C-axis Drude plasma energy and Fermi velocity across crystals that contain vanadium

The table we put together listed the c-axis Drude plasma energy and Fermi velocity of 11 crystals that contain vanadium, all calculated with PBEsol in GPAW.

```
crystal         c-axis Drude plasma energy (eV)  mean Fermi velocity (×10⁵ m/s)
V3W (P4/mmm)                               7.69                             3.9
NbV3 (P4/mmm)                              7.57                             3.4
VB2 (P6/mmm)                               6.65                             5.0
NbVC2 (P-6m2)                              6.61                             4.3
TiVB2 (P4/mmm)                             5.97                             5.8
VMoC2 (P-3m1)                              5.05                             3.1
ZrVC2 (R-3m)                               5.05                             4.0
TaVC2 (R-3m)                               4.88                             4.9
TiVC2 (R-3m)                               4.83                             4.1
V2GeC (R3m)                                3.42                             3.1
NbVCS (R3m)                                2.54                             3.5
```

The highest c-axis Drude plasma energy in the table belonged to V3W (7.69 eV), and the lowest c-axis Drude plasma energy belonged to NbVCS (2.54 eV). We looked for a link between c-axis Drude plasma energy and Fermi velocity and, for these crystals, did not find a clear one. We grouped together the 7 crystals that contain carbon. Their c-axis Drude plasma energy averaged 4.63 eV, while the other crystals averaged 6.97 eV.